## Calculated volume per atom, elastic constant C13, elastic constant C11 and shear modulus of crystals that contain zinc

The values of volume per atom, elastic constant C13, elastic constant C11 and shear modulus in this table are calculated, not measured. They come from MACE-MPA-0 runs in MACE for 17 crystals that contain zinc.

| crystal | volume per atom (Å³) | C13 (GPa) | C11 (GPa) | shear modulus (GPa) |
|---|---|---|---|---|
| MgZnPb2Sb4 (I-4) | 34.859 | 38 | 46.7 | 8.9 |
| Mg2ZnCdSe4 (I-42m) | 26.959 | 39 | 60.9 | 18.1 |
| ZnAu2Sn2Pb (R3m) | 25.172 | 44 | 70.3 | 9.3 |
| ZnBePb2As4 (I-42m) | 25.454 | 50 | 79.0 | 19.6 |
| ZrZn4Sb2P2 (P4/mmm) | 22.313 | 55 | 99.3 | 24.8 |
| ZnS (P6_3mc) | 20.236 | 39 | 115.1 | 30.9 |
| CaZn3O4 (I-42m) | 13.602 | 98 | 133.0 | 28.6 |
| CaZn5O6 (P3m1) | 13.292 | 82 | 158.4 | 15.7 |
| LaZnPO (R-3m) | 18.636 | 66 | 162.0 | 48.5 |
| Ti2ZnPt (P4mm) | 15.489 | 109 | 170.8 | 51.1 |
| Ca8ZnSnO10 (R-3m) | 13.972 | 61 | 179.6 | 52.0 |
| HfZnCu2O4 (P-3m1) | 13.116 | 121 | 183.0 | 17.6 |
| MgZnO2 (P-6m2) | 11.541 | 100 | 188.2 | 47.3 |
| Nb4ZnPbC2 (P-6m2) | 15.764 | 91 | 242.3 | 58.5 |
| HfZnCdSnO6 (R3) | 12.382 | 116 | 298.0 | 74.3 |
| ZrZnSeO2 (P4/mmm) | 18.661 | 31 | 332.9 | 35.0 |
| ZnSiO3 (R-3) | 9.329 | 72 | 373.3 | 55.8 |

The elastic constant C11 ranges from 46.7 GPa for MgZnPb2Sb4 to 373.3 GPa for ZnSiO3. In this table, the elastic constant C11 tends to be lower where the volume per atom is larger. Compare ZrZnSeO2 with CaZn5O6. The volume per atom of ZrZnSeO2 is larger, at 18.661 Å³ versus 13.292 Å³. Its elastic constant C11, at 332.9 GPa versus 158.4 GPa, is higher all the same. One more exception comes from Nb4ZnPbC2 and CaZn3O4. Although the volume per atom of Nb4ZnPbC2 is larger at 15.764 Å³, compared with 13.602 Å³ for CaZn3O4, the elastic constant C11 of Nb4ZnPbC2 is higher at 242.3 GPa, compared with 133.0 GPa for CaZn3O4. The 9 crystals that contain oxygen have a mean elastic constant C11 of 223.2 GPa. The others have a mean of 110.5 GPa. A similar volume per atom does not mean a similar elastic constant C11. LaZnPO has 18.636 Å³ and 162.0 GPa, while ZrZnSeO2 has 18.661 Å³ and 332.9 GPa. Whether each of these crystals can be made is not shown by the calculations. Some are known only in theory.